In a series of VASP 6.6.1 calculations with PBEsol, the elastic constant C44, Young's modulus and elastic constant C33 were determined for 12 crystals that contain niobium, and the table summarizes the outcome.

```
crystal    structure  C44 (GPa)  Young's modulus (GPa)  C33 (GPa)
Nb2C       CdI2 type         34                  162.7        430
TiNbSi         P-62m        112                  240.7        261
Nb4AlSiN2      P-6m2        152                  250.1        343
NbW3          P4/mmm        117                  339.1        493
ZrNbC            R3m         19                  119.0        276
Li3NbO4        I-42m         47                   81.2         86
NbSF2         P4/mmm         27                  121.2        351
Nb2RuC      P6_3/mmc         62                  234.8        471
HfNbCN          P3m1        127                  422.7        600
NbMoN2         P-3m1        284                  555.4        818
Hf3NbB8       P6/mmm        270                  562.6        452
Sr2HfNbO6     P4/mmm         68                  239.3        366
```

As a rule, though not without exceptions, the crystals with a higher elastic constant C44 are also those with a higher Young's modulus. An exception to the trend appears when Li3NbO4 is compared with NbSF2. The elastic constant C44 of Li3NbO4, 47 GPa, is higher than that of NbSF2, 27 GPa, and still its Young's modulus is lower, 81.2 GPa against 121.2 GPa. If only the 3 crystals that contain nitrogen are considered, the average Young's modulus is 409.4 GPa, whereas the other crystals give an average of 233.4 GPa. The Young's modulus of Hf3NbB8, 562.6 GPa, is the highest in the set, whereas that of Li3NbO4, 81.2 GPa, is the lowest.